# Change in volume per atom and maximum gap near the Fermi level, computed for point defects in crystals that contain oxygen

This table covers 8 point defects in crystals that contain oxygen. Their change in volume per atom and maximum gap near the Fermi level were calculated with PBEsol using VASP 6.6.1.

| crystal | crystal structure | defect | change in volume (%) | max. gap near the Fermi level (eV) |
|---|---|---|---|---|
| SrO | rock salt | 25% Ag | -6.9 | 0.98 |
| Ba3SrNb2O9 | P-3m1 | Ca-doped, cell of 30 atoms | -1.1 | 2.89 |
| ScInO3 | R3c | Ti-doped, cell of 40 atoms | -0.8 | 2.96 |
| SiO2 | P6_322 | Se-doped, cell of 36 atoms | 0.4 | 3.71 |
| LaVO4 | P2_1/c | W-doped, cell of 24 atoms | 1.3 | 3.10 |
| TiO2 | Pnma | 6.25% N | 1.5 | 1.35 |
| Al2O3 | R-3c | Pb-doped, cell of 40 atoms | 4.6 | 2.90 |
| Ca3WO6 | P2_1/c | 8.33% Cl | 6.1 | 2.95 |

Sorting the table by change in volume per atom does not bring the maximum gaps near the Fermi level into any clear order. Se-doped SiO2 shows the largest maximum gap near the Fermi level in the table (3.71 eV), while SrO with 25% Ag shows the smallest (0.98 eV).